This section turns to 13 crystals of space group R3m, whose density of states near the Fermi level, density and formation energy were computed with PBEsol as implemented in Quantum ESPRESSO 7.5 and are listed in the table that follows.

| crystal | DOS within 0.2 eV of the Fermi level (states/eV per atom) | density (g/cm³) | formation energy (eV/atom) |
|---|---|---|---|
| ZnSnAs2 | 0.1 | 5.543 | -0.1146 |
| InBSb2 | 0.2 | 6.015 | 0.4428 |
| HfTaNb2C4 | 0.3 | 10.934 | -0.7624 |
| Zr2Nb3C2N3 | 0.3 | 7.786 | -1.2682 |
| TiVMoC2 | 0.4 | 6.677 | -0.5490 |
| BaTiNi2Sb2 | 0.4 | 6.883 | -0.5942 |
| Ti2Mo2C3 | 0.5 | 6.906 | -0.4102 |
| CdCuSe2 | 0.6 | 5.915 | -0.2589 |
| ZrTiVC2 | 0.6 | 5.816 | -0.6186 |
| Y3AsSe3 | 0.8 | 5.929 | -1.0644 |
| TiVC | 0.8 | 5.235 | -0.5888 |
| BaNiIr2 | 1.0 | 10.902 | -0.0575 |
| TiCuRu2 | 1.3 | 9.566 | 0.1138 |

The highest density in the table is found for HfTaNb2C4, namely 10.934 g/cm³, and the lowest for TiVC, namely 5.235 g/cm³. No clear relation between the density of states near the Fermi level and the density emerges from these results. Taken as a group, the 3 crystals that contain vanadium show a mean density of 5.909 g/cm³, compared with 7.638 g/cm³ for the others.